## Volume per atom and longitudinal speed of sound for a set of crystals that contain selenium

For 14 crystals that contain selenium we tabulate the volume per atom and longitudinal speed of sound. These are computed results, obtained with PET-MAD-S 1.6 using UPET 0.3.1.

```json
[
  {"crystal": "Sr2CdSe2F2 (P-4m2)", "volume per atom (Å³)": 22.389, "longitudinal speed of sound (km/s)": 4.2},
  {"crystal": "ZnCd5TeSe5 (Cm)", "volume per atom (Å³)": 28.696, "longitudinal speed of sound (km/s)": 3.5},
  {"crystal": "Rb5CuSe3 (P-62m)", "volume per atom (Å³)": 40.065, "longitudinal speed of sound (km/s)": 2.5},
  {"crystal": "Mg2Zn3SeS4 (R3m)", "volume per atom (Å³)": 21.464, "longitudinal speed of sound (km/s)": 5.3},
  {"crystal": "ZnCdSe2 (P3m1)", "volume per atom (Å³)": 25.701, "longitudinal speed of sound (km/s)": 3.8},
  {"crystal": "Bi4Se3SI4 (Pm)", "volume per atom (Å³)": 34.394, "longitudinal speed of sound (km/s)": 1.8},
  {"crystal": "GeSe (R3m)", "volume per atom (Å³)": 23.569, "longitudinal speed of sound (km/s)": 3.4},
  {"crystal": "CsNa3Se6 (Cm)", "volume per atom (Å³)": 28.828, "longitudinal speed of sound (km/s)": 2.9},
  {"crystal": "MgAlSe2I (P2/m)", "volume per atom (Å³)": 27.695, "longitudinal speed of sound (km/s)": 3.9},
  {"crystal": "Pb2SeS3 (Fmm2)", "volume per atom (Å³)": 24.837, "longitudinal speed of sound (km/s)": 3.5},
  {"crystal": "Mg3CdSeS3 (Amm2)", "volume per atom (Å³)": 24.182, "longitudinal speed of sound (km/s)": 5.1},
  {"crystal": "Ga2In6Te6SeS (P1)", "volume per atom (Å³)": 27.627, "longitudinal speed of sound (km/s)": 3.1},
  {"crystal": "IrSnSe (P2_1/c)", "volume per atom (Å³)": 20.346, "longitudinal speed of sound (km/s)": 4.4},
  {"crystal": "Ge2Sn2Se3S (R-3m)", "volume per atom (Å³)": 24.165, "longitudinal speed of sound (km/s)": 4.2}
]
```

- The longitudinal speed of sound ranges from 1.8 km/s for Bi4Se3SI4 up to 5.3 km/s for Mg2Zn3SeS4.
- As a general trend, a crystal with a larger volume per atom tends to have a lower longitudinal speed of sound.
- Compare MgAlSe2I with GeSe. The volume per atom is 27.695 Å³ for MgAlSe2I and 23.569 Å³ for GeSe, so MgAlSe2I has the larger volume per atom, but its longitudinal speed of sound is higher: 3.9 km/s against 3.4 km/s.
- Of the crystals in the table, 3 contain magnesium. Their longitudinal speed of sound averages 4.8 km/s, against 3.4 km/s for the others.